The values of volumes per atom shown here for 11 crystals of space group Cc that contain sulfur come from PBE calculations carried out in the unnamed code. The mean atomic mass depends only on the formula, so it is not an outcome of the calculations.

```
crystal    volume per atom (Å³)  mean atomic mass (u)
Au2BiSbS4                33.980                   107
Ga2Te2S                  30.398                    85
In2S3                    28.065                    65
Ag2GeS3                  22.912                    64
Cu2GeS3                  18.889                    49
Ga2S3                    22.856                    47
Li2GeSe2S                22.963                    46
Li2GeSeS2                21.916                    38
Li2GeS3                  20.792                    30
Al2S3                    22.510                    30
ScBS2O                   15.052                    27
```

Broadly speaking, crystals whose mean atomic mass is higher mostly have a larger volume per atom too. One exception is Cu2GeS3 against Al2S3: Cu2GeS3 has the higher mean atomic mass (49 u against 30 u), yet its volume per atom is smaller, at 18.889 Å³ compared with 22.510 Å³.